Table of distance to the site's neighbours, maximum gap near the Fermi level and change in volume per atom, point defects in crystals that contain silicon

The following table contains the distance to the site's neighbours, maximum gap near the Fermi level and change in volume per atom of 11 point defects in crystals that contain silicon. All values are calculated, using PBEsol in GPAW.

\begin{tabular}{lrrrrr}
\hline
crystal & crystal structure & defect & mean distance to neighbours (Å) & max. gap near the Fermi level (eV) & change in volume (\%) \\
\hline
SiGe & Cm & Bi-doped, cell of 32 atoms & 2.673 & 0.24 & 1.9 \\
Si & C2/m & 3.12\% Ga & 2.431 & 0.26 & 0.5 \\
Si7Ge5 & Cm & Al-doped, cell of 24 atoms & 2.427 & 0.26 & 0.6 \\
Si2Ge & Cm & In-doped, cell of 36 atoms & 2.538 & 0.27 & 1.1 \\
Si3Ge & R3m & C-doped, cell of 48 atoms & 1.999 & 0.37 & -2.8 \\
SnSiO4 & Cmmm & 25\% F, +1\% biaxial strain in the (001) plane & 1.969 & 0.83 & 9.2 \\
SiO2 & P4\_2/mnm & P-doped, cell of 24 atoms & 2.084 & 1.27 & 8.7 \\
SiS2 & I-42d & Li-doped, cell of 24 atoms & 2.521 & 1.27 & 0.4 \\
SiC & Cmc2\_1 & 25\% N, −1\% biaxial strain in the (10-10) plane & 1.890 & 1.45 & -0.5 \\
Si3Ge3N8 & Pm & 6.25\% Se & 2.427 & 1.57 & 3.5 \\
Si3N4 & Fd-3m & 3.12\% C & 1.895 & 2.45 & 0.6 \\
\hline
\end{tabular}

No clear relation between the distance to the site's neighbours and the change in volume per atom is apparent in this table. The largest change in volume per atom in the table belongs to SnSiO4 with 25% F, at 9.2 %. The smallest belongs to C-doped Si3Ge, at -2.8 %. Although the distance to the site's neighbours is almost identical for C-doped Si3Ge and SnSiO4 with 25% F, at 1.999 Å and 1.969 Å, their change in volume per atom differs markedly: -2.8 % against 9.2 %.